Defect formation energy, maximum shift of a host atom and outward shift of the neighbours of selected point defects in crystals that contain arsenic

For 17 point defects in crystals that contain arsenic we give the defect formation energy, maximum shift of a host atom and outward shift of the neighbours. All values were computed with SevenNet-0+D3(BJ) using SevenNet.

```
crystal      crystal structure                                                                       defect  defect formation energy (eV)  max. shift of a host atom (Å)  mean outward shift of neighbours (Å)
AlGaAsP                    R3m                                                 As vacancy, cell of 27 atoms                           3.0                            0.5                                 −0.43
In3As2P                  I-4m2  In-on-P antisite, −1.5% biaxial strain in the (001) plane, cell of 30 atoms                           1.5                            0.2                                  0.18
Ga5Sb2As3                  R3m                                   As vacancy (site 2 of 3), cell of 29 atoms                           2.5                            0.6                                 −0.43
InAs               zinc blende                                          As-on-In antisite, cell of 32 atoms                           1.4                            0.1                                 −0.11
In2AsP                      Pm                             P-on-In antisite (site 6 of 6), cell of 24 atoms                           1.0                            0.2                                 −0.22
Al5GaAs3P3                P3m1                             P-on-As antisite (site 2 of 3), cell of 48 atoms                          −0.3                            0.1                                 −0.07
Ga5InAs6                    Cm                                   Ga vacancy (site 4 of 5), cell of 23 atoms                           2.0                            0.4                                 −0.30
Al3In3As5P                Pmm2                                   As vacancy (site 5 of 5), cell of 23 atoms                           3.4                            1.0                                 −0.15
Al2InAsP2                 P3m1                          P vacancy (next to 3 Al and 1 In), cell of 23 atoms                           3.0                            1.2                                 −0.29
AlGa2InAsP3                 Pm                                                 As vacancy, cell of 31 atoms                           2.2                            1.0                                 −0.38
Ga6Sb5As                  P3m1                            As-on-Ga antisite (site 1 of 6), cell of 36 atoms                           0.9                            0.1                                  0.06
BAs                zinc blende                                                  B vacancy, cell of 53 atoms                           0.7                            0.1                                 −0.06
Al2SbAs                   P3m1                         Al vacancy (next to 1 As and 3 Sb), cell of 35 atoms                           1.1                            0.4                                 −0.31
Al3Ga2As5                  R3m                                   Al vacancy (site 2 of 3), cell of 29 atoms                           2.6                            0.3                                 −0.29
Ga3SbAs2                  P3m1                                   Ga vacancy (site 2 of 6), cell of 35 atoms                           0.9                            0.4                                 −0.36
Al3In2As5                 Imm2                                                 In vacancy, cell of 29 atoms                           1.9                            0.5                                 −0.40
Al5InAs6                  P3m1                                   Al vacancy (site 3 of 5), cell of 47 atoms                           2.5                            0.3                                 −0.26
```

Of all the entries, the As vacancy in Al3In3As5P has the highest defect formation energy, at 3.4 eV. The lowest is that of the P-on-As antisite in Al5GaAs3P3, at −0.3 eV. On the whole, the defect formation energy is higher where the maximum shift of a host atom is larger. Compare the In vacancy in Al3In2As5 with the Al vacancy in Al3Ga2As5: the maximum shift of a host atom is 0.5 Å and 0.3 Å respectively, so the In vacancy in Al3In2As5 has the larger maximum shift of a host atom, yet its defect formation energy is lower (1.9 eV against 2.6 eV). The tendency also fails for the Ga vacancy in Ga3SbAs2 and the In-on-P antisite in In3As2P. Although the Ga vacancy in Ga3SbAs2 has the larger maximum shift of a host atom of the two (0.4 Å, against 0.2 Å for the In-on-P antisite in In3As2P), its defect formation energy is lower: 0.9 eV as opposed to 1.5 eV.

The defects are neutral, and their energies are for atoms exchanged with the pure elements.